**On the mean nearest-neighbour distance, band gap and energy above the bulk of sheets that contain magnesium**

The following table contains the mean nearest-neighbour distance, band gap and energy above the bulk of 12 sheets that contain magnesium. These values were obtained by calculation with PBE+D3(BJ), run in VASP 6.6.1.

| crystal | form | mean nearest-neighbour distance (Å) | band gap (eV) | energy above the bulk (J/m²) |
|---|---|---|---|---|
| MgCl2 | 3 layers | 2.5013 | 5.8 | 0.21 |
| MgBr2 | 2 layers | 2.6723 | 4.7 | 0.22 |
| MgCd2Cl6 | single layer | 2.5517 | 4.1 | 0.19 |
| MgCdCl4 | 3 layers | 2.5398 | 4.0 | 0.20 |
| MgI2 | 3 layers | 2.9125 | 3.6 | 0.22 |
| Mg2SnBr6 | single layer | 2.7168 | 2.9 | 0.18 |
| MgHgI4 | 2 layers | 2.7713 | 1.8 | 0.21 |
| Mg2SiSe6S | single layer | 2.3342 | 0.8 | 0.33 |
| MgZnAsCl | 2 layers | 2.4646 | 0.0 | 0.38 |
| MgAlGaS4 | 2 layers | 2.3323 | 0.0 | 0.93 |
| MgSnI2O2 | 2 layers | 2.3591 | 0.0 | 0.40 |
| Mg3CuCl8 | 2 layers | 2.4673 | 0.0 | 0.22 |

The mean nearest-neighbour distance and the energy above the bulk generally moved in opposite directions: a larger mean nearest-neighbour distance mostly went with a lower energy above the bulk. One exception was MgI2, whose mean nearest-neighbour distance of 2.9125 Å was larger than the 2.5517 Å of MgCd2Cl6, while its energy above the bulk, 0.22 J/m², was higher than that of MgCd2Cl6, 0.19 J/m². Although their mean nearest-neighbour distance was almost identical, 2.3342 Å for Mg2SiSe6S and 2.3323 Å for MgAlGaS4, the two differed clearly in energy above the bulk, with 0.33 J/m² against 0.93 J/m². No crystal in the table exceeded MgI2 in mean nearest-neighbour distance (2.9125 Å), and none fell below MgAlGaS4 (2.3323 Å).